A look at mean nearest-neighbour distance, elastic constant C33 and elastic constant C44 in crystals that contain nickel

Calculations with SevenNet-l3i5, run in SevenNet 0.13.0, supplied the mean nearest-neighbour distance, elastic constant C33 and elastic constant C44 of the 12 crystals that contain nickel collected in the table below. The mean atomic mass shown alongside follows from the formula alone and is not a calculated result.

```
crystal             mean nearest-neighbour distance (Å)  C33 (GPa)  mean atomic mass (u)  C44 (GPa)
HfNbNi2 (P4/mmm)                                   2.68      233.3                    97      28.02
Ba2CoNiSe4 (P4mm)                                  2.64       76.2                    89       8.79
TiFeNi3Pd3 (P-4m2)                                 2.60      250.0                    75      77.13
FeNiPt2 (P-6m2)                                    2.60      381.6                   126      63.88
ZnNiSn2 (P-3m1)                                    2.60      129.8                    90      22.23
Fe3Ni3Pt2 (P-4m2)                                  2.58      243.4                    92      71.43
Al3NiCuPt (P4mm)                                   2.57      188.9                    66      52.97
CoNi3PdPt3 (P-4m2)                                 2.56      295.4                   116     109.60
Al5NiPt4 (P3m1)                                    2.52      250.4                    97      58.89
Fe3CoNiPt (P4mm)                                   2.48      295.0                    80      92.50
MnFe2Ni9 (P-3m1)                                   2.47      327.1                    58      69.24
SrZrNi4Si4 (P4mm)                                  2.42      119.6                    53      47.83
```

The highest elastic constant C33 in the table belongs to FeNiPt2, at 381.6 GPa, while Ba2CoNiSe4 sits at the other end with 76.2 GPa. There is a general trend linking the two properties. Crystals whose elastic constant C44 is higher mostly have an elastic constant C33 that is higher too. TiFeNi3Pd3 and FeNiPt2 go against the tendency: TiFeNi3Pd3 has the higher elastic constant C44 of the two (77.13 GPa against 63.88 GPa), while its elastic constant C33 is lower (250.0 GPa against 381.6 GPa). A mean elastic constant C33 of 299.4 GPa for the 5 crystals that contain iron stands against 184.8 GPa for all the others.

Calculations of this kind cannot tell whether all of these crystals can actually be made, and some of them exist only on paper.